## Calculated elastic constant C13, Poisson's ratio and density for crystals of space group P-4m2 that contain carbon

Using VASP at the PBEsol level, we computed the elastic constant C13, Poisson's ratio and density of 14 crystals of space group P-4m2 that contain carbon. The table collects these results.

| crystal | C13 (GPa) | Poisson's ratio | density (g/cm³) |
|---|---|---|---|
| TaNbC2 | 182 | 0.35 | 8.96 |
| Al2CO | 124 | 0.25 | 3.06 |
| GePb2C | 50 | 0.40 | 8.39 |
| GeSn2C | 58 | 0.29 | 6.18 |
| HfSiC2 | 132 | 0.40 | 7.40 |
| Si7C | 73 | 0.25 | 2.51 |
| NbSi3C4 | 153 | 0.31 | 4.15 |
| Al2TeC | 65 | 0.31 | 4.31 |
| WSiC2 | 177 | 0.36 | 8.36 |
| Al2CS | 82 | 0.26 | 2.68 |
| MgScInC2 | 26 | 0.31 | 4.35 |
| HfTaC2 | 164 | 0.35 | 10.91 |
| TiVC2 | 162 | 0.36 | 4.28 |
| NbSiC2 | 150 | 0.39 | 4.92 |

Crystals with a higher Poisson's ratio mostly have a higher density as well, although this is a tendency rather than a strict rule. HfSiC2 and HfTaC2 go against this. The Poisson's ratio is higher for HfSiC2 (0.40) than for HfTaC2 (0.35), whereas the density of HfSiC2, 7.40 g/cm³, is lower than that of HfTaC2, 10.91 g/cm³. TiVC2 and GeSn2C likewise do not follow the pattern, because TiVC2 combines the higher Poisson's ratio (0.36 versus 0.29) with a density that is lower (4.28 g/cm³ versus 6.18 g/cm³). If we take only the 3 crystals that contain aluminium, we find a mean density of 3.35 g/cm³, compared with 6.40 g/cm³ for all others.